**Comparing formation energy, bulk modulus and elastic constant C13 across crystals of space group P4/mmm**

The following table covers 10 crystals of space group P4/mmm. It shows their calculated formation energy, bulk modulus and elastic constant C13, obtained with AM05 in SIESTA.

\begin{tabular}{lrrr}
\hline
crystal & formation energy (eV/atom) & bulk modulus (GPa) & C13 (GPa) \\
\hline
CsPbIF2 & -2.00 & 30 & 8.96 \\
Ba2ZrSnO6 & -2.85 & 146 & 75.07 \\
TaMoC2 & -0.31 & 354 & 144.84 \\
TaNbC2 & -0.67 & 338 & 151.32 \\
MgZr2N3Cl & -1.65 & 164 & 51.26 \\
MgZr2As3Cl & -0.97 & 87 & 25.69 \\
Ba2ZrHfO6 & -3.47 & 159 & 78.97 \\
RbMg4As2P & -0.63 & 26 & 5.92 \\
ScAlN2 & -1.64 & 223 & 130.00 \\
CsMg4As2P & -0.66 & 29 & 10.16 \\
\hline
\end{tabular}

For the bulk modulus, the two ends of the range are TaMoC2 and RbMg4As2P. TaMoC2 sits at the top with 354 GPa, and RbMg4As2P sits at the bottom with 26 GPa. For most crystals here, the elastic constant C13 and the bulk modulus change in the same direction. A higher elastic constant C13 usually comes with a higher bulk modulus. Ba2ZrSnO6 and MgZr2N3Cl go against this tendency. Ba2ZrSnO6 has the higher elastic constant C13 of the two (75.07 GPa and 51.26 GPa), but its bulk modulus of 146 GPa is lower than that of MgZr2N3Cl, which is 164 GPa. The 3 crystals that contain arsenic have a mean bulk modulus of 47 GPa. For the rest, the mean is 202 GPa.